The table gives calculated formation energy, longitudinal speed of sound, mean nearest-neighbour distance and Young's modulus for 14 crystals that contain hafnium. The calculations were done in MACE at the MACE-MPA-0+D3(BJ) level.

| crystal | structure | formation energy (eV/atom) | longitudinal speed of sound (km/s) | mean nearest-neighbour distance (Å) | Young's modulus (GPa) |
|---|---|---|---|---|---|
| HfIn2GeO7 | Cm | -2.2811 | 5.062 | 1.90 | 102.73 |
| Hf2AsBrO2 | P2_1 | -2.2619 | 4.446 | 2.27 | 115.37 |
| Zr3Hf3S2N6O | Cm | -1.8808 | 5.636 | 2.18 | 177.83 |
| Sr3HfSnO7 | I4mm | -3.0478 | 6.144 | 2.18 | 196.78 |
| MgHfO3 | R32 | -3.3972 | 6.010 | 2.05 | 200.50 |
| NaLaHf2O6 | P4/mmm | -3.4872 | 6.175 | 2.20 | 209.05 |
| Zr3Hf3Si2O16 | F222 | -3.4983 | 7.037 | 1.90 | 237.74 |
| Ba3ZrHf2O9 | Cmmm | -3.5701 | 6.231 | 2.26 | 242.34 |
| Zr3HfO8 | R-3m | -3.5839 | 7.125 | 2.20 | 242.69 |
| SrCaHf2O6 | Cmmm | -3.6079 | 6.400 | 2.17 | 246.92 |
| Ba3HfTi2O9 | P-3m1 | -3.4131 | 6.741 | 2.17 | 261.52 |
| HfAl2PbO6 | P4/mmm | -2.7220 | 6.131 | 1.99 | 274.19 |
| HfO2 | fluorite | -3.7471 | 6.185 | 2.19 | 306.09 |
| CaHfAl2O6 | P4/mmm | -3.1531 | 7.652 | 1.97 | 310.52 |

CaHfAl2O6 comes out with the highest Young's modulus in the table, 310.52 GPa, while HfIn2GeO7 has the lowest, 102.73 GPa. Crystals with a higher longitudinal speed of sound mostly also have a higher Young's modulus. Zr3Hf3Si2O16 and HfAl2PbO6 depart from this pattern. The longitudinal speed of sound is higher for Zr3Hf3Si2O16 (7.037 km/s) than for HfAl2PbO6 (6.131 km/s), yet the Young's modulus of Zr3Hf3Si2O16, at 237.74 GPa, is lower than the 274.19 GPa found for HfAl2PbO6. NaLaHf2O6 (6.175 km/s) and HfO2 (6.185 km/s) hardly differ in longitudinal speed of sound. Their Young's moduli, however, are 209.05 GPa and 306.09 GPa.